Minimum direct gap, density, volume per atom and minimum optical phonon frequency of crystals that contain scandium

For each of 9 crystals that contain scandium, the minimum direct gap, density, volume per atom and minimum optical phonon frequency were calculated with LDA, using VASP, and are entered in the table.

| crystal | structure | minimum direct gap (eV) | density (g/cm³) | volume per atom (Å³) | min. optical phonon at Γ (cm⁻¹) |
|---|---|---|---|---|---|
| LuScO3 | P3m1 | 4.270 | 7.941 | 11.21 | 156.4 |
| ScZnAlO4 | R3m | 3.329 | 4.549 | 10.50 | 109.4 |
| ScInN2 | R-3m | 2.749 | 6.724 | 11.59 | 137.5 |
| CuScO2 | R-3m | 2.191 | 4.769 | 12.23 | 135.3 |
| ScAlCu2O4 | P-3m1 | 2.151 | 4.985 | 10.95 | 59.3 |
| ScGaCu2O4 | P-3m1 | 1.747 | 5.554 | 11.43 | 45.0 |
| ScTlO2 | R-3m | 1.069 | 8.422 | 13.87 | 34.7 |
| ScInS3 | P6_3/mmc | 1.032 | 3.842 | 22.13 | 41.0 |
| Sc5GaN6 | P-62m | 0.630 | 4.184 | 12.52 | 66.0 |

In crystals whose minimum direct gap is larger, the minimum optical phonon frequency is mostly higher. ScGaCu2O4 goes against this: its minimum direct gap is larger than that of Sc5GaN6 (1.747 eV against 0.630 eV), yet its minimum optical phonon frequency of 45.0 cm⁻¹ is lower than the 66.0 cm⁻¹ of Sc5GaN6. The highest minimum optical phonon frequency in the table is that of LuScO3 (156.4 cm⁻¹), the lowest that of ScTlO2 (34.7 cm⁻¹). Volumes from LDA tend to be a little too small, which makes the densities a little too high. Calculations of this kind say nothing about whether each crystal can actually be made, and some of them are known only on paper.